# Computed density of states near the Fermi level and Fermi velocity for crystals that contain titanium

For 6 crystals that contain titanium, I calculated the density of states near the Fermi level and Fermi velocity with HSE06 as implemented in VASP 6.6.1. The results are collected in the following table. The crystal structures had been relaxed with r2SCAN before these calculations. The mean atomic mass follows from the formula alone and is not a result of the calculations.

| crystal | structure | DOS within 0.2 eV of the Fermi level (states/eV per atom) | mean atomic mass (u) | mean Fermi velocity (×10⁵ m/s) |
|---|---|---|---|---|
| TiWSiC | R3m | 0.57 | 67.95 | 4.71 |
| TiN | zinc blende | 0.28 | 30.94 | 7.38 |
| TiAl | P4/mmm | 0.49 | 37.42 | 6.45 |
| TiMoN2 | R-3m | 0.34 | 42.96 | 7.06 |
| TiRh | P4/mmm | 0.74 | 75.39 | 5.66 |
| TiAl3 | Cu3Au type | 0.44 | 32.20 | 6.80 |

The Fermi velocity and the density of states near the Fermi level mostly move in opposite directions in this table: a higher Fermi velocity usually goes with a lower density of states near the Fermi level. For TiRh and TiWSiC, the trend is reversed: TiRh has the higher Fermi velocity of the two (5.66 ×10⁵ m/s and 4.71 ×10⁵ m/s), but the density of states near the Fermi level of TiRh (0.74 states/eV per atom) is higher than that of TiWSiC (0.57 states/eV per atom). I obtain the highest Fermi velocity for TiN, with 7.38 ×10⁵ m/s, and the lowest for TiWSiC, with 4.71 ×10⁵ m/s.